GPAW calculations with PBEsol gave the surface energy and work function of the 12 films that contain nitrogen set out in the table.

```
crystal           crystal structure    film  surface energy (J/m²)  work function (eV)
HfN(11-20)                 wurtzite   6.9 Å                    1.4                3.74
InN(110)                  rock salt   9.9 Å                    1.7                4.43
HfNb2CN2(010)                  Imm2   8.8 Å                    1.8                2.95
HfMoN2(100)                    Pnnm   5.0 Å                    2.3                4.18
Hf4CN(010)                     Cmmm  15.1 Å                    2.3                3.46
Zr2N(100)                    rutile  13.4 Å                    2.7                3.35
Ti2NbN3(001)                   Immm  13.6 Å                    2.8                3.49
Zr2TiN3(10-10)                P-3m1   5.5 Å                    2.9                3.61
ZrRuN2(11-20)                  R-3m   6.6 Å                    2.9                4.05
ZrN(110)                  rock salt   8.1 Å                    3.0                2.96
Nb2CN(100)                     Imm2   8.9 Å                    3.0                4.00
Zr2Hf2CN3(11-20)              P-3m1   7.9 Å                    3.1                3.71
```

As far as this table goes, knowing the work function of a crystal tells one little about its surface energy.